### Calculated band gap, electron affinity, ionisation energy and mean nearest-neighbour distance of films with (100) faces

For 10 films with (100) faces we tabulate the band gap, electron affinity, ionisation energy and mean nearest-neighbour distance. These are computed results, obtained with PBEsol using Quantum ESPRESSO.

```
crystal         crystal structure    film  band gap (eV)  electron affinity (eV)  ionisation energy (eV)  mean nearest-neighbour distance (Å)
Cd3Hg2Se5(100)              I-4m2   6.5 Å           0.98                     4.4                     5.4                                2.599
Rb2S3(100)                 Cmc2_1   3.7 Å           1.72                     2.8                     4.6                                2.489
CsNa3O2(100)                 C2/m   6.7 Å           1.05                     1.4                     2.4                                2.384
LaInO3(100)                  Pnma   8.9 Å           2.14                     3.6                     5.7                                2.163
YScO3(100)                   C2/m   5.8 Å           3.77                     2.0                     5.7                                2.109
YSc4N5(100)                  I4/m   7.2 Å           0.60                     2.9                     3.5                                2.091
Sr2CN2Cl2(100)               C2/m  14.3 Å           3.50                     1.2                     4.7                                2.056
Ga2O3(100)                   C2/m  17.9 Å           2.24                     4.9                     7.1                                1.869
LaBC(100)                    I4mm   8.0 Å           0.38                     1.6                     2.0                                1.835
Al2GaN3(100)               Cmc2_1   4.7 Å           1.82                     3.7                     5.5                                1.833
```

As a general trend, a crystal with a higher ionisation energy tends to have a larger band gap too. One case running against this is Cd3Hg2Se5(100), whose ionisation energy (5.4 eV) exceeds that of Rb2S3(100) (4.6 eV) while its band gap (0.98 eV) is smaller than that of Rb2S3(100) (1.72 eV). For the band gap, the extremes are YScO3(100) (3.77 eV) and LaBC(100) (0.38 eV), the former being the largest and the latter the smallest.